Computed volume per atom, formation energy, band gap and density of selected crystals of space group R-3

For each of 8 crystals of space group R-3, the table lists the volume per atom, formation energy, band gap and density. These are computed values, obtained with PBEsol as implemented in the unnamed plane-wave code.

```
crystal   volume per atom (Å³)  formation energy (eV/atom)  band gap (eV)  density (g/cm³)
Th3Au4                    23.8                      −0.663           0.00           14.778
NiAu5Sn6                  21.5                      −0.215           0.00           11.303
NiPt3As8                  17.3                      −0.473           0.00            9.956
MgZrF6                    15.9                      −3.691           6.94            2.992
Sr3TeO6                   14.9                      −2.399           3.29            5.436
SiPbB2O6                  10.4                      −2.305           4.44            5.652
NiMoO3                     9.9                      −1.425           0.00            6.802
AlCuC2O6                   9.0                      −1.613           1.40            3.886
```

Of the crystals in the table, Th3Au4 has the largest volume per atom (23.8 Å³) and AlCuC2O6 the smallest (9.0 Å³). In most cases, the crystals with a higher density are also those with a larger volume per atom. The tendency does not hold for NiMoO3 and MgZrF6. With 6.802 g/cm³ against 2.992 g/cm³, NiMoO3 has the higher density, but with 9.9 Å³ against 15.9 Å³, its volume per atom is smaller. Density is the mean atomic mass divided by the volume per atom. With the mass in u and the volume in Å³, multiplying by 1.6605 gives the density in g/cm³. The 4 crystals that contain oxygen have a mean volume per atom of 11.1 Å³. For the others, the mean is 19.6 Å³.